Computed distance to the site's neighbours and substitution energy across point defects in crystals that contain iron

The table below lists the distance to the site's neighbours and substitution energy of 7 point defects in crystals that contain iron. All values were calculated with PBEsol in the unnamed plane-wave code.

| crystal | crystal structure | defect | mean distance to neighbours (Å) | substitution energy (eV) |
|---|---|---|---|---|
| CaFe2As2 | I4/mmm | Ru-doped, cell of 25 atoms | 2.3694 | 0.0 |
| FeAs2 | Pnnm | Rh-doped, cell of 24 atoms | 2.4364 | -0.3 |
| FeNiSb | R3m | Ag-doped, cell of 24 atoms | 2.6565 | 1.8 |
| FeNi3 | Cu3Au type | Au-doped, cell of 32 atoms | 2.5523 | 0.8 |
| FeCu2SnS4 | Fmm2 | Al-doped, cell of 32 atoms | 2.2853 | -1.6 |
| MnFe2NiB2 | Fmm2 | Cu-doped, cell of 36 atoms | 2.4775 | 1.0 |
| FeSb3 | Im-3 | Ag-doped, cell of 32 atoms | 2.7100 | 0.2 |

The distance to the site's neighbours spans a range from 2.2853 Å for Al-doped FeCu2SnS4 up to 2.7100 Å for Ag-doped FeSb3, which mark the smallest and largest values in the set. As a rough rule in this set, the higher the substitution energy, the larger the distance to the site's neighbours, with some pairs breaking the pattern. Cu-doped MnFe2NiB2 runs against this trend. Its substitution energy is higher than that of Ag-doped FeSb3 (1.0 eV against 0.2 eV), yet its distance to the site's neighbours is smaller (2.4775 Å against 2.7100 Å). All defects here carry no charge. Their energies refer to atoms exchanged with the pure elements.